### Table of band gap, volume per atom and effective hole mass for crystals that contain zinc

For 11 crystals that contain zinc, the band gap, volume per atom and effective hole mass were calculated with LDA, using CP2K 2026.2, and the results are collected in the following table. Unlike the other columns, the mean atomic mass is not calculated but taken from the formula. The densities given here are expected to be slightly too high, since LDA usually gives volumes slightly smaller than measured.

| crystal | band gap (eV) | volume per atom (Å³) | hole mass (mₑ) | mean atomic mass (u) |
|---|---|---|---|---|
| ZnSnO2 (Cm) | 1.382 | 15.5 | 0.36 | 54 |
| ZnGeN2 (R-3m) | 0.790 | 9.2 | 0.62 | 42 |
| Mg2ZnO3 (I4/mmm) | 2.281 | 9.3 | 0.80 | 27 |
| Mg3ZnS4 (R-3m) | 1.483 | 16.8 | 0.73 | 33 |
| Mg3ZnTeS3 (Amm2) | 1.498 | 23.8 | 0.33 | 45 |
| MgZn2CdTe4 (Pm) | 1.025 | 30.2 | 0.24 | 97 |
| ZnPbSe2 (P3m1) | 0.302 | 28.0 | 0.37 | 108 |
| ZnSn5O6 (P4mm) | 0.354 | 16.6 | 1.25 | 63 |
| Zn3Cd3SeS5 (Cm) | 1.116 | 21.9 | 0.30 | 64 |
| Zn2AlAgS4 (I-42m) | 1.790 | 19.4 | 0.50 | 49 |
| Zn3HgSeS3 (P3m1) | 0.738 | 20.9 | 0.29 | 71 |

ZnSn5O6 shows the largest effective hole mass in the table (1.25 mₑ), while the smallest belongs to MgZn2CdTe4 (0.24 mₑ). The volume per atom and the effective hole mass tend to move in opposite directions: where the volume per atom is larger, the effective hole mass is usually smaller. ZnPbSe2 and Zn3HgSeS3 form an exception: with volume per atom values of 28.0 Å³ and 20.9 Å³, the effective hole mass of ZnPbSe2 (0.37 mₑ) is larger than that of Zn3HgSeS3 (0.29 mₑ). Mg3ZnS4 and ZnSn5O6 have nearly the same volume per atom (16.8 Å³ and 16.6 Å³) but clearly different effective hole masses: 0.73 mₑ and 1.25 mₑ. Averaged over the 3 crystals that contain oxygen, the effective hole mass is 0.80 mₑ. For the remaining crystals the mean is 0.42 mₑ.